The following table contains the density and volume per atom of 13 crystals of two elements. None of the values are measured. They were obtained from calculations with BLYP+D4 in VASP. The mean atomic mass is derived from the composition given by the formula, not from any calculation.

\begin{tabular}{lrrrr}
\hline
crystal & structure & density (g/cm³) & volume per atom (Å³) & mean atomic mass (u) \\
\hline
HgS & zinc blende & 7.18 & 26.9 & 116 \\
SnO2 & rutile & 6.67 & 12.5 & 50 \\
LiCl & rock salt & 2.12 & 16.6 & 21 \\
MnAs & NiAs type & 6.92 & 15.6 & 65 \\
TaS2 & CdI2 type & 6.96 & 19.5 & 82 \\
ZrB & rock salt & 5.77 & 14.7 & 51 \\
BAs & P4/mmm & 5.49 & 13.0 & 43 \\
SiO2 & P4\_12\_12 & 2.54 & 13.1 & 20 \\
MoSe2 & P6\_3/mmc & 6.88 & 20.4 & 85 \\
Cu3Au & Cu3Au type & 12.15 & 13.2 & 97 \\
PbF2 & fluorite & 7.49 & 18.1 & 82 \\
YbAl3 & Cu3Au type & 5.72 & 18.4 & 63 \\
EuS & rock salt & 6.15 & 24.9 & 92 \\
\hline
\end{tabular}

Crystals with a higher mean atomic mass tend to have a larger volume per atom as well, although the relation is not strict. Not every pair follows this rule. With 97 u against 63 u, Cu3Au has a higher mean atomic mass than YbAl3, but its volume per atom is smaller: 13.2 Å³ compared with 18.4 Å³. Of all the entries, SnO2 shows the smallest volume per atom and HgS the largest, with values of 12.5 Å³ and 26.9 Å³ respectively. Grouping the table shows a difference in volume per atom: a mean of 23.8 Å³ for the 3 crystals that contain sulfur, and 15.6 Å³ for the rest.